### Table of gap between filled and empty levels and maximum shift of a host atom for point defects in crystals that contain sulfur

Listed below are the gap between filled and empty levels and maximum shift of a host atom of 9 point defects in crystals that contain sulfur. The numbers come from calculations with PBEsol as the method and the unnamed code as the code.

| crystal | crystal structure | defect | gap between filled and empty levels (eV) | max. shift of a host atom (Å) |
|---|---|---|---|---|
| ZnCd5S6 | P3m1 | S vacancy (site 3 of 6), cell of 47 atoms | 1.20 | 0.46 |
| Mg2TeS | P3m1 | Mg interstitial, cell of 33 atoms | 0.00 | 0.38 |
| SrCu2S2 | I4/mmm | S-on-Cu antisite, cell of 45 atoms | 0.00 | 0.51 |
| Sn3Te2S | P-3m1 | Te vacancy, cell of 23 atoms | 0.00 | 0.39 |
| Sn3Pb3Te2SeS3 | Cm | S vacancy (site 1 of 2), cell of 35 atoms | 0.07 | 0.22 |
| Zn6Se5S | P3m1 | Se vacancy (site 1 of 5), cell of 47 atoms | 1.19 | 0.70 |
| Cd6Se5S | R3 | S-on-Se antisite (site 2 of 3), cell of 24 atoms | 0.60 | 0.09 |
| Na2SO4 | Fddd | Na interstitial, cell of 43 atoms | 0.00 | 0.47 |
| SnPb5Te4S2 | Pm | S-on-Te antisite (site 1 of 4), cell of 24 atoms | 0.18 | 0.19 |

Sorting by gap between filled and empty levels does not put the maximum shift of a host atom values into any recognisable order. The maximum shift of a host atom spans from 0.09 Å for the S-on-Se antisite in Cd6Se5S to 0.70 Å for the Se vacancy in Zn6Se5S.